**Selected crystals that contain sodium: calculated band gap and volume per atom**

The table lists the band gap and volume per atom of 21 crystals that contain sodium, calculated with r2SCAN in GPAW 26.7.0.

| crystal | band gap (eV) | volume per atom (Å³) |
|---|---|---|
| NaHg (CsCl type) | 0.000 | 25.080 |
| NaCd2 (cubic Laves) | 0.000 | 24.285 |
| NaS (CsCl type) | 0.000 | 19.215 |
| BaNaP6 (Cm) | 0.000 | 23.561 |
| NaBi3 (Cu3Au type) | 0.000 | 30.022 |
| KNaAl2Ge2 (P4mm) | 0.000 | 23.784 |
| NaGa4 (I4/mmm) | 0.000 | 19.774 |
| Na2ScCuF6 (Fm-3m) | 0.273 | 14.147 |
| Na3As (Fm-3m) | 0.852 | 22.195 |
| NaLi5Bi2 (P3m1) | 0.943 | 22.866 |
| Na5Ag3Se4 (P-43m) | 0.992 | 23.667 |
| NaAlS2 (P3m1) | 1.226 | 23.256 |
| NaAgCl2 (P-3m1) | 2.162 | 21.639 |
| NaSbO3 (Pnma) | 2.180 | 11.219 |
| Na2Te (antifluorite) | 2.663 | 32.167 |
| K2NaSbS4 (I-42m) | 2.704 | 26.738 |
| NaN3 (P4/mmm) | 3.127 | 13.224 |
| Na2LiScCl6 (Fm-3m) | 4.244 | 24.123 |
| NaLiH2 (P4/mmm) | 4.310 | 11.225 |
| Na2IBr (P4/mmm) | 4.602 | 30.332 |
| NaBiF4 (R-3m) | 4.986 | 14.932 |

Sorting by volume per atom does not bring the values of band gap into any recognizable order. Pair with matching volume per atom but differing band gap: NaSbO3 (11.219 Å³, 2.180 eV) and NaLiH2 (11.225 Å³, 4.310 eV).